### Bulk modulus, formation energy and shear modulus of crystals that contain antimony from calculation

The table below collects the calculated bulk modulus, formation energy and shear modulus of 9 crystals that contain antimony, obtained with PBE+D3(BJ) in CP2K. The mean atomic mass in the table is not a result of the calculations but follows from the formula.

| crystal | structure | bulk modulus (GPa) | formation energy (eV/atom) | shear modulus (GPa) | mean atomic mass (u) |
|---|---|---|---|---|---|
| InBSbN | P3m1 | 91 | 0.144 | 45.27 | 65.3 |
| AlInSbP | P3m1 | 58 | -0.191 | 29.12 | 73.6 |
| BiSb | rock salt | 57 | 0.019 | 28.34 | 165.4 |
| BiSbTe2Se | P2/m | 39 | -0.240 | 24.26 | 133.0 |
| GaInSb2 | R3m | 44 | -0.065 | 23.34 | 107.0 |
| AlGaIn2Sb4 | I-42m | 42 | -0.058 | 22.58 | 101.7 |
| BiSb | NiAs type | 53 | 0.083 | 18.89 | 165.4 |
| CdSnSbP | R3m | 44 | 0.016 | 17.80 | 96.0 |
| SbBr3 | C2/m | 12 | -0.858 | 6.24 | 90.4 |

With 91 GPa, InBSbN has the highest bulk modulus in the table, and SbBr3 has the lowest, at 12 GPa. Broadly, the shear modulus and the bulk modulus move in the same direction: the higher the one, the higher the other, with some exceptions.

An exception appears with BiSbTe2Se and BiSb (NiAs type). Although BiSbTe2Se has the higher shear modulus (24.26 GPa against 18.89 GPa), its bulk modulus of 39 GPa is lower than the 53 GPa of BiSb (NiAs type). The 4 crystals that contain indium have a mean bulk modulus of 59 GPa, the others one of 41 GPa.